### Crystals of two elements: linear thermal expansion coefficient at 300 K, effective hole mass and effective electron mass

For 12 crystals of two elements, the linear thermal expansion coefficient at 300 K, effective hole mass and effective electron mass were calculated with r2SCAN in VASP, and the results are collected in the table.

| crystal | linear thermal expansion at 300 K (×10⁻⁶/K) | hole mass (mₑ) | electron mass (mₑ) |
|---|---|---|---|
| SiGe (P-6m2) | 4.1 | 0.19 | 0.3 |
| InP (wurtzite) | 4.6 | 0.21 | 0.1 |
| GaP (zinc blende) | 4.9 | 0.22 | 0.3 |
| GaN (zinc blende) | 3.6 | 0.38 | 0.2 |
| SrS (rock salt) | 12.9 | 0.56 | 0.4 |
| SnS2 (Fd-3m) | 9.0 | 0.88 | 0.4 |
| BeO (P4_2/mnm) | 4.5 | 1.24 | 0.6 |
| Ga2O3 (R-3c) | 6.5 | 1.37 | 0.2 |
| TiO2 (I4_1/amd) | 4.9 | 1.47 | 0.6 |
| SnO2 (Pa-3) | 4.6 | 2.19 | 0.2 |
| CaF2 (Pnma) | 18.5 | 2.26 | 0.6 |
| TiO2 (C2/m) | 3.3 | 3.77 | 2.1 |

The largest linear thermal expansion coefficient at 300 K in the table belongs to CaF2 (18.5 ×10⁻⁶/K), the smallest to TiO2 (C2/m) (3.3 ×10⁻⁶/K). Knowing the linear thermal expansion coefficient at 300 K of a crystal in this table says little about its effective hole mass.